For 7 crystals that contain bismuth, we calculated the bulk modulus, maximum zone-centre phonon frequency without LO shift and longitudinal speed of sound with PBE, using SIESTA 5.4.2, and collect the results here.

```
crystal	structure	bulk modulus (GPa)	max. phonon at Γ, no LO shift (cm⁻¹)	longitudinal speed of sound (km/s)
YBi	rock salt	57	140	3.53
InBi	zinc blende	32	140	2.76
ScBi	rock salt	59	181	3.64
Li2MgBi	P4/mmm	32	320	3.71
CuBiO3	R-3c	94	483	4.45
LiBiO3	R-3	57	508	3.61
SnPbBi2O6	R-3	67	549	3.72
```

Broadly, a higher longitudinal speed of sound goes with a higher bulk modulus in this set. Compare Li2MgBi and YBi: Li2MgBi has the higher longitudinal speed of sound, 3.71 km/s against 3.53 km/s, yet its bulk modulus of 32 GPa is lower than the 57 GPa found for YBi. Taken as a group, the 3 crystals that contain oxygen have a mean bulk modulus of 73 GPa, while the others have one of 45 GPa.